Crystals that contain phosphorus: Debye temperature and band gap

I ran PBE calculations in CP2K on 11 crystals that contain phosphorus to get their Debye temperature and band gap. The table gives the results. Unlike the other columns, the mean atomic mass needs no calculation, since the formula fixes it.

| crystal | elastic Debye temperature (K) | mean atomic mass (u) | band gap (eV) |
|---|---|---|---|
| Al2PN (P3m1) | 627.9 | 24.7 | 0.0 |
| Ca3PN (Pm-3m) | 539.0 | 33.0 | 0.8 |
| Al4AsP3 (Amm2) | 496.0 | 34.5 | 1.4 |
| Al4BiP3 (Amm2) | 377.2 | 51.2 | 0.0 |
| Al2GaSbP2 (P3m1) | 376.1 | 51.2 | 0.0 |
| YP (zinc blende) | 180.6 | 59.9 | 1.7 |
| AlGaSbP (P3m1) | 316.3 | 62.4 | 0.0 |
| GaIn2AsP2 (Imm2) | 301.4 | 72.7 | 0.2 |
| TaNbP2 (Pmm2) | 491.0 | 84.0 | 0.0 |
| AlIn3Sb2P2 (R3m) | 238.1 | 84.6 | 0.0 |
| In4Sb2AsP (P3m1) | 209.0 | 101.1 | 0.0 |

Crystals with a higher mean atomic mass mostly have a lower Debye temperature, though not without exceptions. An exception I find is TaNbP2, whose mean atomic mass (84.0 u) is higher than that of YP (59.9 u) while its Debye temperature (491.0 K) is higher than that of YP (180.6 K). Al2PN has the highest Debye temperature in the table, 627.9 K, and YP the lowest, 180.6 K. I get a mean Debye temperature of 249.5 K for the 3 crystals that contain indium and 425.5 K for the remaining ones.